### How crystals of space group I422 compare: formation energy, bulk modulus, elastic constant C44 and elastic constant C11

Here are 6 crystals of space group I422 with their formation energy, bulk modulus, elastic constant C44 and elastic constant C11. None of these numbers were measured. They come from PET-MAD-S 1.6 calculations run in UPET.

| crystal | formation energy (eV/atom) | bulk modulus (GPa) | C44 (GPa) | C11 (GPa) |
|---|---|---|---|---|
| Nb2Se8I | −0.6630 | 18.5 | 3.7 | 25.3 |
| V2Se8I | −0.4990 | 20.7 | 2.4 | 27.4 |
| In4CuAg | −0.0076 | 60.4 | 8.0 | 84.7 |
| Al4CuRh | −0.4348 | 112.4 | 20.7 | 139.6 |
| Al4CuIr | −0.4641 | 124.1 | 21.6 | 163.3 |
| ZnAl4Cu | −0.0519 | 103.1 | 32.8 | 165.8 |

At the top for elastic constant C11 stands ZnAl4Cu, with 165.8 GPa. At the bottom stands Nb2Se8I, with 25.3 GPa. As a rule, the elastic constant C11 goes up with the elastic constant C44. It is a tendency, not a law. The tendency does not hold for Nb2Se8I and V2Se8I. With 3.7 GPa against 2.4 GPa, Nb2Se8I has the higher elastic constant C44, but with 25.3 GPa against 27.4 GPa, its elastic constant C11 is lower. Split the table in two. The 3 crystals that contain aluminium average 156.2 GPa in elastic constant C11, the rest 45.8 GPa.